**Table of surface energy and minimum direct gap for films that contain copper**

Values of surface energy and minimum direct gap for 9 films that contain copper follow. They were calculated with PBE in Quantum ESPRESSO 7.5.

| crystal | crystal structure | film | surface energy (J/m²) | minimum direct gap (eV) |
|---|---|---|---|---|
| GaInCu2O4(11-20) | P-3m1 | 4.8 Å | 0.784 | 0.3 |
| CuCl(110) | zinc blende | 3.8 Å | 0.032 | 1.4 |
| CuSbSe2(010) | Pnma | 4.0 Å | 0.116 | 0.9 |
| Cu3I2Br(100) | Imm2 | 6.3 Å | -0.005 | 1.2 |
| InCuO2(11-20) | R-3m | 10.1 Å | 0.814 | 0.2 |
| ScInCu2O4(11-20) | P-3m1 | 8.3 Å | 0.877 | 0.5 |
| LiCuHBr(11-20) | R3m | 3.8 Å | 0.046 | 3.1 |
| GaCuO2(11-20) | P6_3/mmc | 4.5 Å | 0.934 | 0.6 |
| InCuSeS(010) | Cc | 12.1 Å | 0.337 | 0.5 |

Where the surface energy is higher, the minimum direct gap is mostly smaller. GaCuO2(11-20) is an exception: its surface energy is higher than that of GaInCu2O4(11-20) (0.934 J/m² against 0.784 J/m²), yet its minimum direct gap is larger (0.6 eV against 0.3 eV). The surface energy is highest for GaCuO2(11-20) (0.934 J/m²) and lowest for Cu3I2Br(100) (-0.005 J/m²).